Computed density of states near the Fermi level and mean nearest-neighbour distance for a set of films with (110) faces that contain nitrogen

Calculated values of the density of states near the Fermi level and mean nearest-neighbour distance are presented for 7 films with (110) faces that contain nitrogen. The calculations were carried out with VASP at the r2SCAN level.

<table>
<tr><th>crystal</th><th>crystal structure</th><th>film</th><th>DOS within 0.2 eV of the Fermi level (states/eV per atom)</th><th>mean nearest-neighbour distance (Å)</th></tr>
<tr><td>ZrHf2CN2(110)</td><td>I4mm</td><td>6.8 Å</td><td>0.216</td><td>2.22</td></tr>
<tr><td>Ti2VN3(110)</td><td>I4/mmm</td><td>8.3 Å</td><td>0.485</td><td>2.03</td></tr>
<tr><td>TiMoN(110)</td><td>I4_1md</td><td>4.4 Å</td><td>0.885</td><td>1.96</td></tr>
<tr><td>Nb2VCN2(110)</td><td>I4/mmm</td><td>6.5 Å</td><td>0.628</td><td>2.07</td></tr>
<tr><td>Ga3In2N5(110)</td><td>–</td><td>8 Å, In at the surface</td><td>0.114</td><td>2.08</td></tr>
<tr><td>ZrTi2CN2(110)</td><td>I4/mmm</td><td>6.6 Å</td><td>0.274</td><td>2.10</td></tr>
<tr><td>HfTiCN(110)</td><td>P4/mmm</td><td>6.6 Å</td><td>0.288</td><td>2.16</td></tr>
</table>

The density of states near the Fermi level is highest for TiMoN(110), at 0.885 states/eV per atom, and lowest for Ga3In2N5(110), at 0.114 states/eV per atom. In broad terms, the density of states near the Fermi level tends to be lower where the mean nearest-neighbour distance is larger. One exception is HfTiCN(110) relative to Ga3In2N5(110). The mean nearest-neighbour distance is 2.16 Å for HfTiCN(110) and 2.08 Å for Ga3In2N5(110), but the density of states near the Fermi level of HfTiCN(110), 0.288 states/eV per atom, is higher than the 0.114 states/eV per atom of Ga3In2N5(110). Despite an almost identical mean nearest-neighbour distance, at 2.07 Å for Nb2VCN2(110) and 2.08 Å for Ga3In2N5(110), the two crystals differ markedly in density of states near the Fermi level: 0.628 states/eV per atom against 0.114 states/eV per atom.